## Crystals that contain magnesium and their calculated band gaps

For 10 crystals that contain magnesium, the band gaps were obtained from WC calculations in Quantum ESPRESSO and are collected in the following table. The atomic positions and cell parameters had been optimized with LDA before these calculations were performed. The mean atomic mass is included for reference and is derived from the chemical formula rather than from the calculations. As is common for WC, the calculated band gaps tend to be smaller than the measured ones.

| crystal | structure | mean atomic mass (u) | band gap (eV) |
|---|---|---|---|
| Mg3Cd4HgSe8 | Pm | 84.68 | 0.779 |
| MgHgS2 | R3m | 72.25 | 0.681 |
| Mg4Te3Se | P3m1 | 69.87 | 2.013 |
| Mg3Cd5O8 | Pm | 47.68 | 0.255 |
| MgZn4S5 | R3m | 44.61 | 2.232 |
| Mg3Zn5O8 | Pm | 32.99 | 1.394 |
| MgZnO2 | P3m1 | 30.42 | 1.765 |
| MgZnO2 | Cm | 30.42 | 1.960 |
| MgZnO2 | R-3m | 30.42 | 2.829 |
| MgH2 | rutile | 8.77 | 3.579 |

A tendency for the mean atomic mass to be lower in crystals whose band gap is larger can be seen in the table. This tendency does not hold for Mg4Te3Se and Mg3Zn5O8. Although Mg4Te3Se has the larger band gap of the two (2.013 eV against 1.394 eV), its mean atomic mass, 69.87 u, is higher than that of Mg3Zn5O8, 32.99 u. Another deviation is observed for MgZn4S5, whose band gap is larger than that of MgZnO2 (P3m1) (2.232 eV versus 1.765 eV). Nevertheless, the mean atomic mass obtained for MgZn4S5, 44.61 u, is higher than the 30.42 u found for MgZnO2 (P3m1). Among the crystals considered, MgH2 has the largest band gap, at 3.579 eV, while the smallest band gap, 0.255 eV, is obtained for Mg3Cd5O8.